# Elastic constant C44 and estimated Vickers hardness of crystals of space group I-4m2

The values of elastic constant C44 and estimated Vickers hardness shown here for 15 crystals of space group I-4m2 were obtained from calculations with PET-MAD-S 1.6, run in UPET.

```
crystal     C44 (GPa)  estimated Vickers hardness (GPa)
Ga5Sb4As           42                              4.87
AlB2PN2           190                             24.20
AlGa4P5            63                              7.36
Ga3SbAs2           48                              5.62
Ga5As4P            54                              6.34
Al2GaAsN2         102                              9.86
GaIn2As2P          42                              4.70
AlIn2SbAs2         36                              4.16
AlIn2Sb2P          33                              3.67
Al3AsP2            59                              6.80
In5As4P            34                              3.75
Al2GaAs2P          55                              6.34
Al3As2P            55                              6.38
AlGa2N3           170                             17.77
AlGa2As2P          55                              6.41
```

There is a general tendency for a higher elastic constant C44 to go with a higher estimated Vickers hardness. The estimated Vickers hardness ranges from 3.67 GPa for AlIn2Sb2P to 24.20 GPa for AlB2PN2. Among the 3 crystals that contain nitrogen, the estimated Vickers hardness averages 17.28 GPa. For the remaining crystals, the average is 5.53 GPa.